Work function, mean nearest-neighbour distance and maximum atomic spin moment of films with (110) faces

The table lists work function, mean nearest-neighbour distance and maximum atomic spin moment for 9 films with (110) faces. All values were calculated with PBE in the unnamed plane-wave code.

| crystal | crystal structure | film | work function (eV) | mean nearest-neighbour distance (Å) | max. spin moment of an atom (μB) |
|---|---|---|---|---|---|
| MnFe2Co3(110) | – | 12 Å, Mn at the surface | 4.628 | 2.4198 | 3.30 |
| Mn2AlGa(110) | Pmmm | 6.5 Å | 4.547 | 2.6175 | 2.92 |
| ZrHfCrN3(110) | I4mm | 9.0 Å | 2.637 | 2.1192 | 2.83 |
| Co2PdPt(110) | Pmmm | 4.4 Å | 5.112 | 2.5224 | 2.05 |
| Co2Cu(110) | – | 8 Å, Cu at the surface | 4.377 | 2.4605 | 1.69 |
| ScTaCo2(110) | P4/mmm | 13.1 Å | 3.919 | 2.5663 | 0.91 |
| NiPt(110) | P4/mmm | 11.5 Å | 5.277 | 2.6071 | 0.85 |
| La3Ce2C10(110) | – | 14 Å, Ce at the surface | 2.589 | 1.7463 | 0.80 |
| Al2CoNi(110) | P4/mmm | 4.1 Å | 4.758 | 2.4734 | 0.00 |

Knowing the maximum atomic spin moment of a crystal here says little about its mean nearest-neighbour distance. MnFe2Co3(110) has the largest maximum atomic spin moment in the table, at 3.30 μB. Al2CoNi(110) has the smallest, at 0.00 μB.